**Table of mean nearest-neighbour distance, density and formation energy for crystals of space group P6_3/m**

Here are 8 crystals of space group P6_3/m. For each I give the mean nearest-neighbour distance, density and formation energy as I calculated them at the r2SCAN level with the unnamed code.

| crystal | mean nearest-neighbour distance (Å) | density (g/cm³) | formation energy (eV/atom) |
|---|---|---|---|
| Si3N4 | 1.732 | 3.201 | -1.283 |
| BaMo3Se3 | 2.759 | 6.913 | -0.983 |
| BaMo3Te3 | 2.865 | 7.224 | -0.730 |
| Ti4Al3 | 2.713 | 3.977 | -0.370 |
| Sn3As4 | 2.632 | 4.727 | 0.144 |
| Si3As4 | 2.367 | 3.677 | 0.181 |
| Sn3N4 | 2.030 | 5.874 | 0.210 |
| Sn3P4 | 2.516 | 3.851 | 0.236 |

As far as I can tell, knowing the mean nearest-neighbour distance of a crystal in this set tells you little about its formation energy. I averaged the formation energy separately: 0.197 eV/atom for the 3 crystals that contain tin, and -0.637 eV/atom for the rest.